This table covers 13 crystals of space group R3m that contain sulfur. For each, the maximum zone-centre phonon frequency without LO shift and bulk modulus were computed with PBEsol. GPAW was used.

| crystal | max. phonon at Γ, no LO shift (cm⁻¹) | bulk modulus (GPa) |
|---|---|---|
| ZnSiCS | 680.7 | 137.34 |
| BeCdSeS | 580.2 | 67.00 |
| AlCdPS | 421.9 | 74.29 |
| BaTiS3 | 348.0 | 71.92 |
| ScCdPS | 339.7 | 63.34 |
| MgCdSeS | 337.8 | 74.32 |
| ZnHgS2 | 325.6 | 66.82 |
| CdZnS2 | 325.2 | 68.51 |
| Zn2TeS | 299.6 | 60.56 |
| Zn3CdSe3S | 282.2 | 64.79 |
| CdHgTeS | 258.9 | 48.19 |
| SnPbSeS | 185.3 | 57.62 |
| SnPbTeS | 162.3 | 52.74 |

Of all entries, the bulk modulus of ZnSiCS is highest (137.34 GPa). That of CdHgTeS is lowest (48.19 GPa). A tendency is seen between maximum zone-centre phonon frequency without LO shift and bulk modulus. Where the maximum zone-centre phonon frequency without LO shift is higher, the bulk modulus is mostly higher too. BeCdSeS is an exception. Its maximum zone-centre phonon frequency without LO shift is higher than that of MgCdSeS (580.2 cm⁻¹ against 337.8 cm⁻¹). Yet its bulk modulus, 67.00 GPa, is lower than that of MgCdSeS, 74.32 GPa. Of these crystals, 3 contain tellurium. Their mean bulk modulus is 53.83 GPa. For the others, it is 74.59 GPa.

Calculations of this kind do not show whether all of these crystals can be made. Some of them exist only on paper.